### Formation energy and elastic constant C44 in a set of crystals of space group Pm-3m

For 19 crystals of space group Pm-3m, the formation energy and elastic constant C44 were calculated with PET-OMAD-S using UPET, and the results are given below.

| crystal | formation energy (eV/atom) | C44 (GPa) |
|---|---|---|
| Sc3AlN4 | -1.8031 | 177.3 |
| ScTi3N4 | -1.9853 | 153.9 |
| ZrV3C4 | -0.4761 | 146.1 |
| NbV3C4 | -0.4899 | 144.5 |
| HfV3C4 | -0.5193 | 140.3 |
| HfNb3N4 | -1.3677 | 114.8 |
| HfNb3CN3 | -1.2474 | 114.0 |
| Zr4CN3 | -1.7501 | 110.0 |
| YIn3N4 | -0.3303 | 108.1 |
| SrB6 | -0.4455 | 82.0 |
| Ca3BiN | -1.1259 | 52.9 |
| Sc3GaPb | -0.2263 | 25.0 |
| Sc3GaSi | -0.1939 | 21.6 |
| Lu3InP | -0.6414 | 20.0 |
| GaCu3N | 0.2446 | 19.7 |
| Ca3SnS | -1.1640 | 19.6 |
| Te3Se5 | 0.0490 | 10.3 |
| Ti3AlGe | 0.2271 | 9.1 |
| Te5Se3 | 0.0259 | 7.1 |

The elastic constant C44 and the formation energy tend to move in opposite directions: a higher elastic constant C44 usually goes with a lower formation energy. The tendency does not hold for YIn3N4 and Ca3SnS. Although the elastic constant C44 of YIn3N4 is higher (108.1 GPa against 19.6 GPa), its formation energy is higher (-0.3303 eV/atom against -1.1640 eV/atom).